# Oxygen interstitials: maximum shift of a host atom and defect formation energy

Listed below are 10 oxygen interstitials together with their maximum shift of a host atom and defect formation energy, as calculated in the unnamed code at the PBEsol level.

| crystal | crystal structure | defect | max. shift of a host atom (Å) | defect formation energy (eV) |
|---|---|---|---|---|
| MoN | P6_3mc | O interstitial, cell of 33 atoms | 0.4 | 4.28 |
| Mo6SbS8 | R-3 | O interstitial, cell of 31 atoms | 0.5 | −0.56 |
| SrZnSbF | P4/nmm | O interstitial, cell of 33 atoms | 0.5 | −1.99 |
| Zr4O | R-3 | O interstitial, cell of 31 atoms | 0.0 | 0.33 |
| CdO | rock salt | O interstitial, cell of 33 atoms | 0.7 | 3.68 |
| TiSi | Pnma | O interstitial, cell of 33 atoms | 0.2 | −1.36 |
| FeTe2 | Pnnm | O interstitial, cell of 25 atoms | 0.5 | 0.19 |
| Ag2BiO3 | Pc | O interstitial, cell of 25 atoms | 0.9 | 0.80 |
| W3Si5Ge | Fmm2 | O interstitial, cell of 28 atoms | 0.3 | 1.56 |
| Rb2IBrO6 | R3m | O interstitial, cell of 31 atoms | 0.7 | 1.42 |

Sorting the crystals by maximum shift of a host atom does not bring any clear order to the defect formation energy. Of the crystals listed, the O interstitial in MoN has the highest defect formation energy (4.28 eV) and the O interstitial in SrZnSbF the lowest (−1.99 eV). The energies below are for neutral defects, where atoms are exchanged with the pure elements.